The table below lists the densities of states near the Fermi level of 10 crystals of space group P-6m2, calculated with r2SCAN in GPAW 26.7.0. The crystal structures were relaxed beforehand with a different method, r2SCAN+D3(BJ). Unlike the other columns, the mean atomic mass was not calculated but taken from the formula.

| crystal | DOS within 0.2 eV of the Fermi level (states/eV per atom) | mean atomic mass (u) |
|---|---|---|
| NbTlTe2Se2 | 1.088 | 118.4 |
| TaInSe4 | 0.750 | 101.9 |
| YNbTe2Se2 | 0.890 | 99.2 |
| NbGaTe2Se2 | 1.088 | 96.0 |
| ScNbTe2Se2 | 0.968 | 91.8 |
| NbAlTe2Se2 | 1.072 | 88.8 |
| ReMoSe2S2 | 0.473 | 84.0 |
| TaMoS4 | 0.391 | 67.5 |
| HfMoS4 | 0.192 | 67.1 |
| NbMoS4 | 0.450 | 52.8 |

On the whole, the mean atomic mass tends to be higher where the density of states near the Fermi level is higher. NbAlTe2Se2 and TaInSe4 go against this. The density of states near the Fermi level of NbAlTe2Se2 is higher (1.072 states/eV per atom against 0.750 states/eV per atom), but its mean atomic mass is lower than that of TaInSe4 (88.8 u against 101.9 u). Although NbTlTe2Se2 and NbAlTe2Se2 are close in density of states near the Fermi level (1.088 states/eV per atom against 1.072 states/eV per atom), their mean atomic masses are well apart, at 118.4 u and 88.8 u.